Crystals that contain titanium: elastic constant C11, longitudinal speed of sound and density

The table below lists 17 crystals that contain titanium with their elastic constant C11, longitudinal speed of sound and density, all of them calculated with PET-OMat-S+D3(BJ) in UPET.

```
crystal	structure	C11 (GPa)	longitudinal speed of sound (km/s)	density (g/cm³)
Li2TiF6	P4_2/mnm	91.3	5.7	3.03
TiPtSi	half-Heusler	242.6	5.5	9.08
Li2TiWO6	R3	228.0	6.4	5.64
Ti2GaPt2Sb	I-42d	204.3	4.7	10.17
ZrTiCo2As2	P-4m2	286.9	6.2	7.45
Ti3Si3N8	R-3m	409.6	9.5	4.20
ZrTiCo2Bi2	P-4m2	222.9	4.7	10.07
TiPtGe	half-Heusler	198.1	4.7	10.07
TiCoBi	half-Heusler	252.9	4.7	9.92
TiPdGe	half-Heusler	200.0	5.6	7.37
TiBrCl	P4/nmm	103.6	5.0	4.16
ZrTiCo2Sb2	P-4m2	254.9	5.7	7.98
TiCoAs	half-Heusler	288.7	6.4	7.10
ZrTiCo2P2	P-4m2	329.2	7.2	6.32
TiSiC2	P6_3mc	335.2	9.0	3.57
Ti3Si3N8	P-6	239.5	8.6	3.34
TiSi8SnC10	R3m	410.5	9.8	3.84
```

There is a tendency here: where the elastic constant C11 is higher, the longitudinal speed of sound is usually higher too. An exception is TiCoBi: its elastic constant C11 is higher than that of Li2TiF6 (252.9 GPa against 91.3 GPa), yet its longitudinal speed of sound is lower (4.7 km/s against 5.7 km/s).

The elastic constant C11 of TiPtSi is 242.6 GPa and that of Ti3Si3N8 (P-6) is 239.5 GPa, about the same. Their longitudinal speeds of sound, though, come out quite different: 5.5 km/s and 8.6 km/s. The series ZrTiCo2P2 329.2 GPa, ZrTiCo2As2 286.9 GPa, ZrTiCo2Sb2 254.9 GPa, ZrTiCo2Bi2 222.9 GPa swaps a single element for the next one down its group, and the elastic constant C11 goes down each time.